Here we look at 15 point defects in crystals that contain oxygen. For each one, the table gives the maximum atomic spin moment and maximum gap near the Fermi level as calculated with LDA using VASP 6.6.1. One detail to keep in mind is that the crystal structures were relaxed with PBEsol before these calculations were made.

| crystal | crystal structure | defect | max. spin moment of an atom (μB) | max. gap near the Fermi level (eV) |
|---|---|---|---|---|
| Na2WO4 | spinel | Na-on-W antisite, cell of 56 atoms | 0.904 | 4.1 |
| ZrHfSiGeO8 | I-4 | Ta-doped, cell of 48 atoms | 0.620 | 3.8 |
| GeSnO4 | Pmn2_1 | Sn vacancy, cell of 23 atoms | 0.545 | 1.1 |
| ZrHfO4 | P-4m2 | Zr vacancy, cell of 23 atoms | 0.526 | 3.1 |
| ZrGePb2O6 | I4mm | 8.33% N | 0.465 | 1.6 |
| Sc2O3 | P-3m1 | 5.56% N | 0.445 | 2.8 |
| SrTiO3 | R3m | Ti vacancy, cell of 34 atoms | 0.378 | 2.3 |
| MgZnO2 | Pmn2_1 | Ag-doped, cell of 32 atoms | 0.300 | 1.3 |
| CaCO3 | R-3c | Li interstitial, cell of 41 atoms | 0.275 | 2.8 |
| TaBO4 | I4_1/amd | Cd-doped, cell of 36 atoms | 0.144 | 2.9 |
| Li2TaNbO6 | R3 | Ti-doped, cell of 40 atoms | 0.133 | 3.3 |
| LaLuY2O6 | P3m1 | Mg-doped, cell of 40 atoms | 0.129 | 3.9 |
| Ba4Nb2O9 | P6_3/m | K-doped, cell of 30 atoms | 0.101 | 3.8 |
| TiO2 | Imma | Ti vacancy, +3% biaxial strain in the (100) plane, cell of 29 atoms | 0.001 | 2.6 |
| TaAlPb2O6 | Pmm2 | O vacancy (site 2 of 5), cell of 39 atoms | 0.000 | 1.2 |

A first guess might be that maximum atomic spin moment and maximum gap near the Fermi level go together, but in this table they show no clear relation. A quick scan shows that the maximum atomic spin moment ranges from 0.000 μB for the O vacancy in TaAlPb2O6 up to 0.904 μB for the Na-on-W antisite in Na2WO4. On average, the maximum atomic spin moment is 0.092 μB for the 3 crystals that contain tantalum and 0.391 μB for the remaining ones.